# Calculated band gaps for crystals of two elements

This table covers band gaps for 14 crystals of two elements. The numbers come from calculations. They were run in VASP 6.6.1 with optB86b-vdW. These calculations used fixed structures. They had been relaxed earlier with r2SCAN+D3(BJ). The atomic mass column needs no calculation. The formula fixes it.

| crystal | structure | mean atomic mass (u) | band gap (eV) |
|---|---|---|---|
| SiF4 | C2/c | 20.82 | 8.0 |
| CuTe | Pmmn | 95.57 | 0.0 |
| GaTe | P-6m2 | 98.66 | 0.4 |
| NbTe2 | C2/m | 116.04 | 0.0 |
| C5F4 | P2_1/c | 15.12 | 3.0 |
| PtPb2 | P31m | 203.16 | 0.0 |
| CS2 | R-3c | 25.38 | 2.8 |
| HfS2 | CdI2 type | 80.87 | 1.0 |
| TiTe2 | CdI2 type | 101.02 | 0.0 |
| PCl2 | P-1 | 33.96 | 2.3 |
| NbS2 | Cmcm | 52.34 | 0.0 |
| GeF4 | C2/c | 29.72 | 5.7 |
| SnF4 | C2/c | 38.94 | 2.7 |
| PtP2 | CdI2 type | 85.68 | 0.0 |

Compare the mean atomic mass with the band gap. Crystals with a higher mean atomic mass mostly have a smaller band gap. This is a tendency, not a rule. An exception is GaTe compared with NbS2. Its mean atomic mass is higher: 98.66 u versus 52.34 u. Its band gap is larger: 0.4 eV versus 0.0 eV.